Poisson's ratio, mean nearest-neighbour distance, minimum optical phonon frequency and maximum zone-centre phonon frequency without LO shift calculated for crystals that contain nickel

The table summarizes the Poisson's ratio, mean nearest-neighbour distance, minimum optical phonon frequency and maximum zone-centre phonon frequency without LO shift computed for 11 crystals that contain nickel, using the EAM method as implemented in LAMMPS.

<table>
<tr><th>crystal</th><th>Poisson's ratio</th><th>mean nearest-neighbour distance (Å)</th><th>min. optical phonon at Γ (cm⁻¹)</th><th>max. phonon at Γ, no LO shift (cm⁻¹)</th></tr>
<tr><td>FeNi2Pt (Pmma)</td><td>0.3658</td><td>2.48</td><td>80.1</td><td>290.4</td></tr>
<tr><td>Ni2Mo (P6_3/mmc)</td><td>0.3304</td><td>2.49</td><td>60.3</td><td>394.4</td></tr>
<tr><td>Fe2CoNi4Pd (Pmmm)</td><td>0.3372</td><td>2.51</td><td>125.4</td><td>295.1</td></tr>
<tr><td>Fe2Ni4PdPt (Amm2)</td><td>0.3599</td><td>2.51</td><td>83.5</td><td>281.0</td></tr>
<tr><td>Fe2CoNi (P3m1)</td><td>0.3625</td><td>2.52</td><td>76.4</td><td>290.5</td></tr>
<tr><td>NiCu3 (Cu3Au type)</td><td>0.3002</td><td>2.54</td><td>178.8</td><td>288.9</td></tr>
<tr><td>NiCu2Ag (R3m)</td><td>0.3883</td><td>2.57</td><td>53.6</td><td>254.6</td></tr>
<tr><td>Zr2Co3Ni (R-3m)</td><td>0.3224</td><td>2.58</td><td>108.3</td><td>377.5</td></tr>
<tr><td>Ni2Au (Immm)</td><td>0.3799</td><td>2.59</td><td>117.2</td><td>226.0</td></tr>
<tr><td>CoNiPt2 (I-4m2)</td><td>0.3797</td><td>2.62</td><td>125.5</td><td>233.3</td></tr>
<tr><td>FeNiPd2 (P2/m)</td><td>0.3641</td><td>2.64</td><td>76.1</td><td>254.7</td></tr>
</table>

Among the crystals listed, Ni2Mo exhibits the highest maximum zone-centre phonon frequency without LO shift, at 394.4 cm⁻¹, while Ni2Au exhibits the lowest, at 226.0 cm⁻¹. Crystals with a higher Poisson's ratio tend to show a lower maximum zone-centre phonon frequency without LO shift. This tendency is not followed by Fe2CoNi4Pd and NiCu3. Although the Poisson's ratio of Fe2CoNi4Pd is higher (0.3372 against 0.3002), its maximum zone-centre phonon frequency without LO shift of 295.1 cm⁻¹ is higher than the 288.9 cm⁻¹ of NiCu3.